# Calculated gap between filled and empty levels and defect formation energy of point defects in crystals that contain bismuth

Quantum ESPRESSO 7.5 calculations with PBE gave the gap between filled and empty levels and defect formation energy of the 13 point defects in crystals that contain bismuth tabulated below.

```
crystal,crystal structure,defect,gap between filled and empty levels (eV),defect formation energy (eV)
GaInBiAs,R3m,"As-on-Bi antisite, cell of 28 atoms",0.0,-0.5
BiSbTe2Se,–,"Se vacancy (next to 4 Bi and 2 Sb), sheet, cell of 19 atoms",0.3,1.9
BiSbAs2O10,P-1,"O vacancy (site 3 of 5), cell of 27 atoms",1.0,0.4
GeBiSbTe4,–,"Te vacancy (next to 3 Bi and 3 Ge), sheet, cell of 27 atoms",0.1,1.9
AlInBiSb,R3m,"In-on-Sb antisite, cell of 28 atoms",0.0,1.5
CuBiSeO,P4/nmm,"Cu vacancy, cell of 31 atoms",0.0,0.1
NaBiBr2F2,P4mm,"Br-on-Na antisite, +2% biaxial strain in the (001) plane, cell of 24 atoms",0.4,5.3
BiSbTe2S,–,"Te vacancy (next to 1 Bi and 2 Sb), sheet, cell of 19 atoms",0.7,1.4
Bi3SbTe6,–,"Sb-on-Bi antisite (site 3 of 3), sheet, cell of 20 atoms",0.8,0.3
Bi2Sb2Te3S3,–,"Te vacancy (site 1 of 3), sheet, cell of 19 atoms",0.3,1.4
LiBiF6,R-3,"Li interstitial, cell of 33 atoms",0.1,-4.4
LuBi2ClO4,P4/mmm,"Bi interstitial, cell of 33 atoms",0.0,4.9
YGa2BiO6,R3,"O interstitial, cell of 31 atoms",3.0,1.5
```

Knowing the gap between filled and empty levels says little here about the defect formation energy. The energies given are for neutral defects, taking the pure elements as the source and sink of exchanged atoms.